# Computed lattice parameter a, basal-plane Drude plasma energy, c-axis product of resistivity and mean free path and c-axis phonon-limited resistivity at 300 K across crystals of space group I4/mmm that contain germanium

For 8 crystals of space group I4/mmm that contain germanium, the lattice parameter a, basal-plane Drude plasma energy, c-axis product of resistivity and mean free path and c-axis phonon-limited resistivity at 300 K were calculated with r2SCAN using the unnamed plane-wave code, and the results are given below.

| crystal | a (Å) | basal-plane Drude plasma energy (eV) | c-axis product of resistivity and mean free path (×10⁻¹⁶ Ω m²) | c-axis phonon-limited resistivity at 300 K (μΩ cm) |
|---|---|---|---|---|
| Pt2Ge | 3.972 | 5.91 | 6.9 | 5 |
| LaRu2Ge2 | 4.309 | 3.20 | 10.4 | 11 |
| CaAg2Ge2 | 4.316 | 4.94 | 12.0 | 8 |
| LaRh2Ge2 | 4.187 | 3.24 | 10.6 | 13 |
| CaCu2Ge2 | 4.120 | 5.47 | 9.7 | 7 |
| CaCo2Ge2 | 3.935 | 3.36 | 14.1 | 9 |
| CaNi2Ge2 | 4.048 | 5.36 | 11.7 | 17 |
| WGe2 | 3.322 | 2.58 | 31.1 | 21 |

The c-axis phonon-limited resistivity at 300 K ranges from 5 μΩ cm for Pt2Ge to 21 μΩ cm for WGe2. As a tendency, c-axis phonon-limited resistivity at 300 K and basal-plane Drude plasma energy move in opposite directions across these crystals. CaNi2Ge2 has a higher c-axis phonon-limited resistivity at 300 K than LaRu2Ge2 (17 μΩ cm against 11 μΩ cm), yet its basal-plane Drude plasma energy is higher: 5.36 eV against 3.20 eV.